### Table of volume per atom and density for crystals of space group Cm

This table contains volume per atom and density of 13 crystals of space group Cm, computed at the SevenNet-l3i5 level with SevenNet. No calculation is involved in the mean atomic mass, which is fixed by the formula.

| crystal | volume per atom (Å³) | mean atomic mass (u) | density (g/cm³) |
|---|---|---|---|
| Ta2Nb2SbAs4P3 | 18.02 | 88.5 | 8.16 |
| Ga2Ni3Sn2 | 16.43 | 79.0 | 7.98 |
| Al5GaSb6 | 30.18 | 77.9 | 4.29 |
| TiTa2CN2 | 11.47 | 75.0 | 10.85 |
| TaNb2CN2 | 11.24 | 67.8 | 10.01 |
| Al3Ga2InAs6 | 24.68 | 65.4 | 4.40 |
| Co5NiRu | 11.14 | 64.9 | 9.68 |
| Sr3Cu2PbO6 | 15.10 | 57.8 | 6.35 |
| AlGa5SbN5 | 14.79 | 47.3 | 5.31 |
| Ga3AlN4 | 11.45 | 36.5 | 5.30 |
| MgGeO3 | 11.30 | 29.0 | 4.26 |
| Al2GaN3 | 10.98 | 27.6 | 4.18 |
| ScAl3N4 | 11.54 | 22.7 | 3.27 |

The highest density in the table is found for TiTa2CN2 (10.85 g/cm³), the lowest for ScAl3N4 (3.27 g/cm³). Crystals with a higher mean atomic mass mostly have a higher density as well. Not all crystals follow this pattern. For Al5GaSb6, the mean atomic mass is 77.9 u and thus higher than the 64.9 u of Co5NiRu, while the density of Al5GaSb6 (4.29 g/cm³) is lower than that of Co5NiRu (9.68 g/cm³). Al5GaSb6 is less dense than Co5NiRu although its atoms are heavier. This is explained by the room they take up: the volume per atom is 30.18 Å³ for Al5GaSb6 against 11.14 Å³ for Co5NiRu. Since density is mean atomic mass divided by volume per atom, the larger volume outweighs the heavier atoms. Although the mean atomic mass is almost equal for Ga2Ni3Sn2 (79.0 u) and Al5GaSb6 (77.9 u), the density differs clearly, at 7.98 g/cm³ against 4.29 g/cm³.

Calculations of this kind do not establish that every one of these crystals can be made. Some of them exist only on paper.